# Computed mean nearest-neighbour distance and surface energy of selected films that contain magnesium

Listed below are the mean nearest-neighbour distance and surface energy of 9 films that contain magnesium. All values were calculated at the SevenNet-0 level, with SevenNet used throughout.

| crystal | crystal structure | film | mean nearest-neighbour distance (Å) | surface energy (J/m²) |
|---|---|---|---|---|
| Mg2ZnO3(010) | Immm | 6.4 Å | 2.12 | 0.82 |
| La2MgTiO6(010) | P2_1/c | 5.6 Å | 2.00 | 0.91 |
| MgZnF4(100) | P-42_1m | 7.1 Å | 1.98 | 0.56 |
| Mg3Zn2CdO6(10-10) | P31m | 10.0 Å | 1.97 | 1.07 |
| MgPb(100) | Pmma | 16.0 Å | 3.22 | 0.26 |
| MgZn3S4(100) | Pmn2_1 | 5.7 Å | 2.31 | 0.48 |
| CaMg2Sb2(10-11) | P-3m1 | 7.1 Å | 2.86 | 0.54 |
| MgO(10-10) | wurtzite | 8.6 Å | 1.93 | 1.26 |
| MgZnSeS(11-20) | P3m1 | 4.0 Å | 2.37 | 0.34 |

The mean nearest-neighbour distance ranges from 1.93 Å for MgO(10-10) to 3.22 Å for MgPb(100). A larger mean nearest-neighbour distance is, in most cases, accompanied by a lower surface energy. Not every pair fits. For Mg2ZnO3(010) the mean nearest-neighbour distance is 2.12 Å and the surface energy is 0.82 J/m². For MgZnF4(100) they are 1.98 Å and 0.56 J/m². The surface energy of Mg2ZnO3(010) is higher, although its mean nearest-neighbour distance is larger.